Table of net spin moment per atom and density of states near the Fermi level for films that contain iron

Entries: 16 films that contain iron. For each, net spin moment per atom and density of states near the Fermi level as calculated with PBE (GPAW). Crystal structures were relaxed with PBEsol before these calculations.

| crystal | crystal structure | film | net moment per atom (μB) | DOS within 0.2 eV of the Fermi level (states/eV per atom) |
|---|---|---|---|---|
| FeCo3Pd2(11-20) | – | 8 Å, Fe at the surface | 1.516 | 1.06 |
| TiFeRh2(110) | – | 8 Å, Ti at the surface | 0.882 | 1.01 |
| FeCo2Pt(001) | – | 9 Å, Fe at the surface | 1.699 | 0.97 |
| Fe2AsI(11-20) | P-6m2 | 7.5 Å | 1.254 | 0.97 |
| FePt(101) | P4/mmm | 8.7 Å | 1.665 | 0.90 |
| GaFe3(0001) | P6_3/mmc | 8.2 Å | 1.687 | 0.85 |
| Fe3NiPt(001) | – | 13 Å, Pt at the surface | 1.799 | 0.84 |
| FePd3(111) | Cu3Au type | 8.8 Å | 1.042 | 0.79 |
| LaFe2BiP(101) | – | 7 Å, Bi at the surface | 0.689 | 0.63 |
| MnAl2FeSn2(001) | P-4m2 | 17.9 Å | 0.339 | 0.63 |
| Fe2SnSb3(010) | – | 13 Å, Sn at the surface | 0.251 | 0.61 |
| Mg2ZnFeO4(110) | – | 8 Å, Fe at the surface | 0.493 | 0.45 |
| Fe2Co3Si4(111) | – | 9 Å, Fe at the surface | 0.697 | 0.37 |
| FeF2(001) | rutile | 4.2 Å | 1.333 | 0.37 |
| Fe3B10P2(010) | – | 8 Å, P at the surface | 0.124 | 0.36 |
| Ga2Fe3B10(010) | – | 8 Å, Ga at the surface | 0.091 | 0.24 |

The largest net spin moment per atom belongs to Fe3NiPt(001) (1.799 μB) and the smallest to Ga2Fe3B10(010) (0.091 μB). In most rows a higher density of states near the Fermi level goes with a larger net spin moment per atom. TiFeRh2(110) and Fe3NiPt(001) go against the trend. Density of states near the Fermi level: 1.01 states/eV per atom and 0.84 states/eV per atom. Net spin moment per atom: 0.882 μB and 1.799 μB, so the net spin moment per atom of TiFeRh2(110) is smaller. Crystals that contain platinum: 3, mean net spin moment per atom 1.721 μB. All others: mean 0.800 μB.